## Computed minimum direct gaps of selected crystals that contain bismuth

We computed the minimum direct gaps of 12 crystals that contain bismuth with PBE0 in VASP 6.6.1. The values are listed below. We did not relax the structures again. They had already been relaxed with PBE. The mean atomic mass in the table is not a result of the calculations. It follows directly from the chemical formula. These calculations say nothing about whether each crystal can be made. Some of them exist only on paper so far.

| crystal | structure | mean atomic mass (u) | minimum direct gap (eV) |
|---|---|---|---|
| NaZrTiBiO6 | Cm | 46.7 | 5.1 |
| Y4NbBi2SbO14 | C2/m | 55.1 | 3.9 |
| BiSb | R3m | 165.4 | 1.1 |
| Tl3BiF6 | Fm-3m | 93.6 | 4.4 |
| Li6BiP | P-6m2 | 35.2 | 2.3 |
| BiFeO3 | R3c | 62.6 | 4.1 |
| NaBiCl2F2 | P4mm | 56.8 | 4.6 |
| NaBiI2F2 | P4mm | 87.3 | 3.0 |
| TaPb2BiS6 | C2/m | 99.7 | 1.9 |
| K5Sr2Bi3 | I4/mmm | 99.8 | 1.0 |
| Al5BiSb4 | R3m | 83.1 | 1.9 |
| CsBiTeSe | Pmm2 | 137.1 | 1.8 |

The largest minimum direct gap in the table belongs to NaZrTiBiO6, with 5.1 eV, and the smallest minimum direct gap to K5Sr2Bi3, with 1.0 eV. In most cases, a higher mean atomic mass goes together with a smaller minimum direct gap.

A comparison of Tl3BiF6 with Li6BiP runs against this tendency: Tl3BiF6 has a higher mean atomic mass (93.6 u against 35.2 u), and yet its minimum direct gap, 4.4 eV, is larger than the 2.3 eV of Li6BiP. The mean minimum direct gap is 4.4 eV for the 3 crystals that contain oxygen and 2.4 eV for all other entries.